For 11 crystals with the antifluorite structure, density, maximum zone-centre phonon frequency without LO shift and lattice parameter a were calculated with PET-OMat-S, using UPET 0.3.1.

```
crystal  density (g/cm³)  max. phonon at Γ, no LO shift (cm⁻¹)  a (Å)
Mg2C               2.470                                 363.5  5.463
Al2Co              4.138                                 315.1  5.659
Al2Rh              5.151                                 293.9  5.870
Al2Ir              7.974                                 306.8  5.897
Zn2Pt             10.121                                 157.8  5.980
Hf2Ni             11.611                                 175.4  6.195
Sn2C               6.467                                 118.4  6.351
In2Ag              7.383                                 114.6  6.721
In2Ge              6.169                                  97.6  6.878
Al2Pb              5.240                                 159.7  6.918
Cd2Pb              7.783                                  59.7  7.171
```

- Of all crystals here, Mg2C has the highest maximum zone-centre phonon frequency without LO shift and Cd2Pb the lowest.
- A smaller lattice parameter a is mostly found in crystals whose maximum zone-centre phonon frequency without LO shift is higher.
- Compare Al2Pb and Sn2C: the maximum zone-centre phonon frequency without LO shift is higher for Al2Pb (159.7 cm⁻¹, against 118.4 cm⁻¹), but the lattice parameter a is larger (6.918 Å, against 6.351 Å).
- Among the 4 crystals that contain aluminium, the mean maximum zone-centre phonon frequency without LO shift is 268.9 cm⁻¹. Among the others it is 155.3 cm⁻¹.